## Computed band gaps across crystals that contain phosphorus

We report the band gaps of 9 crystals that contain phosphorus, calculated at the PW91 level with SIESTA. Geometry relaxation had been carried out with PBEsol before these calculations. Mean atomic mass is derived from composition, not from the calculations. Measured band gaps are usually larger than those obtained with PW91.

```
crystal             band gap (eV)  mean atomic mass (u)
TaP (P-62m)                 0.000                 106.0
In5SbAs2P2 (I-4m2)          0.000                  90.8
Ga5SbAs2P2 (I-4m2)          0.554                  68.2
AlIn2P3 (I-4m2)             1.521                  58.3
AlGa3AsP3 (R3m)             1.492                  50.5
Mn4CdP4S (I4/mmm)           0.000                  48.8
Al5SbAs2P2 (I-4m2)          0.956                  46.8
AlGa2P2N (Imm2)             0.433                  40.4
B5SbAs2P2 (I-4m2)           0.401                  38.8
```

Down the group in the series B5SbAs2P2 0.401 eV, Al5SbAs2P2 0.956 eV, Ga5SbAs2P2 0.554 eV, In5SbAs2P2 0.000 eV, band gap does not change in one direction throughout. In this set, band gap and mean atomic mass appear unrelated. On average, band gap is 1.101 eV for the 4 crystals that contain aluminium and 0.191 eV for the rest.